Below are the surface energy and band gap of 11 films with (010) faces. All values come from PBE calculations run in ABINIT 10.8.3.

```
crystal,crystal structure,film,surface energy (J/m²),band gap (eV)
CaMgF4(010),Cmmm,3.6 Å,0.66,3.7
Li2ZrO3(010),C2/c,9.1 Å,2.19,3.0
AlH3(010),Pnnm,7.4 Å,0.26,3.0
GaAl3N4(010),Cm,6.3 Å,2.06,2.5
AlGaInP3(010),Cm,4.0 Å,0.57,2.0
AlGa3AsP3(010),Cm,3.9 Å,0.56,1.9
Si2GeN4(010),P2_1/m,6.0 Å,2.31,1.6
AlGa3As2P2(010),Cm,9.9 Å,0.68,0.9
Ba2Sn(010),Pnma,8.5 Å,0.48,0.0
AlAu(010),P2_1/m,7.0 Å,0.99,0.0
PtSi(010),Pnma,7.3 Å,1.43,0.0
```

The highest surface energy in the table belongs to Si2GeN4(010), at 2.31 J/m², and the lowest to AlH3(010), at 0.26 J/m². Here, band gap seems unrelated to surface energy.